### Calculated maximum zone-centre phonon frequency without LO shift, minimum optical phonon frequency and mean nearest-neighbour distance of crystals that contain lead

The table below lists the maximum zone-centre phonon frequency without LO shift, minimum optical phonon frequency and mean nearest-neighbour distance of 14 crystals that contain lead, all calculated with PBEsol in the unnamed plane-wave code.

```
crystal               max. phonon at Γ, no LO shift (cm⁻¹)  min. optical phonon at Γ (cm⁻¹)  mean nearest-neighbour distance (Å)
AlGa3Si4Pb4H4 (P3m1)                               1214.39                            −33.0                               2.0904
TiPb2O6 (C222)                                      881.16                            −68.1                               1.9088
YNbPb2O6 (Fm-3m)                                    837.26                           −195.5                               2.1903
ZrTi2Pb3O9 (Cmmm)                                   797.42                           −184.6                               2.0863
SiSnPb2O8 (Immm)                                    731.06                             46.8                               1.9202
ZrSn2Pb3O9 (Pmm2)                                   720.84                            −68.7                               2.1299
TiNbPb2O6 (P4/mmm)                                  631.22                            −26.9                               2.1297
NaLaPb2O6 (P4/mmm)                                  617.10                           −136.3                               2.2737
CdPbO3 (R-3)                                        525.41                             86.2                               2.1714
Pb3SeS2 (P-3m1)                                     227.73                             45.6                               2.9711
ZnSiPb (P6_3/mmc)                                   181.54                            −36.9                               2.8883
Cd2PbTe2Se (Cm)                                     175.72                             12.9                               2.7704
NaAuPb (Fmmm)                                       163.81                             29.2                               2.9615
SnPbSe2 (R-3m)                                      141.55                             41.4                               2.9960
```

The mean nearest-neighbour distance ranges from 1.9088 Å for TiPb2O6 up to 2.9960 Å for SnPbSe2. There is a general tendency in the table for the maximum zone-centre phonon frequency without LO shift to decrease as the mean nearest-neighbour distance increases.

Not every pair follows the trend. Compare YNbPb2O6 and TiNbPb2O6: the mean nearest-neighbour distance is 2.1903 Å for YNbPb2O6 and 2.1297 Å for TiNbPb2O6, while the maximum zone-centre phonon frequency without LO shift is 837.26 cm⁻¹ and 631.22 cm⁻¹, so here the maximum zone-centre phonon frequency without LO shift is higher for the crystal whose mean nearest-neighbour distance is larger. Compare AlGa3Si4Pb4H4 and ZrSn2Pb3O9: their mean nearest-neighbour distance is almost the same (2.0904 Å and 2.1299 Å), but their maximum zone-centre phonon frequency without LO shift clearly differs, 1214.39 cm⁻¹ against 720.84 cm⁻¹.

Where the table gives a negative phonon frequency, the frequency is in fact imaginary, and we take this as a sign that the structure is not stable as it stands.